## How films with (010) faces that contain gold differ in work function, surface energy and density of states near the Fermi level

Here are 6 films with (010) faces that contain gold, with their work function, surface energy and density of states near the Fermi level as calculated with PBEsol using VASP.

| crystal | crystal structure | film | work function (eV) | surface energy (J/m²) | DOS within 0.2 eV of the Fermi level (states/eV per atom) |
|---|---|---|---|---|---|
| AgAu2Pt3(010) | Amm2 | 4.2 Å | 5.13 | 1.833 | 1.2 |
| Ca3Au(010) | Pnma | 14.6 Å | 2.70 | 0.557 | 0.9 |
| In3AuSn(010) | Cm | 3.5 Å | 3.95 | 0.558 | 0.7 |
| Cu3AuSn4(010) | C2/m | 6.3 Å | 4.43 | 0.970 | 0.5 |
| AuSn2Sb2(010) | Aea2 | 19.7 Å | 4.24 | 0.260 | 0.4 |
| AgAu(010) | Pmmn | 12.1 Å | 4.71 | 1.153 | 0.3 |

Looking at work function alone, AgAu2Pt3(010) leads with 5.13 eV, and Ca3Au(010) trails with 2.70 eV. By and large, the higher the surface energy, the larger the work function. Ca3Au(010) and AuSn2Sb2(010) go against this tendency. Ca3Au(010) has the higher surface energy (0.557 J/m² against 0.260 J/m²), yet its work function is smaller than that of AuSn2Sb2(010): 2.70 eV compared with 4.24 eV. Ca3Au(010) and In3AuSn(010) have nearly the same surface energy, 0.557 J/m² and 0.558 J/m², but clearly different work functions: 2.70 eV and 3.95 eV.